We calculate the Poisson's ratio and mean nearest-neighbour distance of 8 crystals that contain tungsten with PET-OMAD-S+D3(BJ), using UPET, and collect the results in the table below.

| crystal | structure | Poisson's ratio | mean nearest-neighbour distance (Å) |
|---|---|---|---|
| WMoTeSe3 | Pmn2_1 | 0.302 | 2.54 |
| WMoTe2SeS | Pmn2_1 | 0.262 | 2.53 |
| WPBr | R3m | 0.250 | 2.47 |
| W2TeS3 | Pmn2_1 | 0.238 | 2.44 |
| WMo3S8 | P-6m2 | 0.237 | 2.38 |
| WMo2Se4S2 | Cm | 0.235 | 2.45 |
| WMoSe2S2 | Pm | 0.233 | 2.42 |
| W2Mo2SeS7 | Pm | 0.233 | 2.39 |

The 3 crystals that contain tellurium have a mean Poisson's ratio of 0.267, and the others one of 0.238. The mean nearest-neighbour distance mostly increases along with the Poisson's ratio: a higher Poisson's ratio usually comes with a larger mean nearest-neighbour distance. WMo3S8 departs from this trend: its Poisson's ratio is higher than that of WMoSe2S2 (0.237 against 0.233), yet its mean nearest-neighbour distance is smaller (2.38 Å against 2.42 Å).